# Computed values of surface energy and mean nearest-neighbour distance for films with (110) faces

This table gives calculated values of the surface energy and mean nearest-neighbour distance for 9 films with (110) faces, with every calculation done in SevenNet 0.13.0 at the SevenNet-0 level.

| crystal | crystal structure | film | surface energy (J/m²) | mean nearest-neighbour distance (Å) |
|---|---|---|---|---|
| In(110) | bcc | 10.8 Å | 0.23 | 3.2325 |
| SrS(110) | rock salt | 12.7 Å | 0.77 | 2.9367 |
| Ta2AlGa(110) | Pmmm | 11.6 Å | 1.64 | 2.7678 |
| InAs(110) | zinc blende | 8.6 Å | 0.39 | 2.6606 |
| GaCo2Sn(110) | P4/mmm | 8.6 Å | 0.91 | 2.5145 |
| YScInN3(110) | I4mm | 4.7 Å | 0.81 | 2.2227 |
| MgO(110) | rock salt | 14.9 Å | 2.14 | 2.0802 |
| CrB(110) | I4_1/amd | 4.1 Å | 3.58 | 1.9100 |
| GaN(110) | zinc blende | 6.3 Å | 1.57 | 1.9018 |

In most cases, the crystals with a higher surface energy are the ones whose mean nearest-neighbour distance is smaller, so the two properties tend to change in opposite directions. Not all crystals fit this pattern, as the case of Ta2AlGa(110) and YScInN3(110) shows: the surface energy of Ta2AlGa(110) is higher (1.64 J/m² against 0.81 J/m²), while its mean nearest-neighbour distance is larger (2.7678 Å against 2.2227 Å). The mean nearest-neighbour distance ranges from 1.9018 Å for GaN(110), which has the smallest mean nearest-neighbour distance, up to 3.2325 Å for In(110), which has the largest mean nearest-neighbour distance.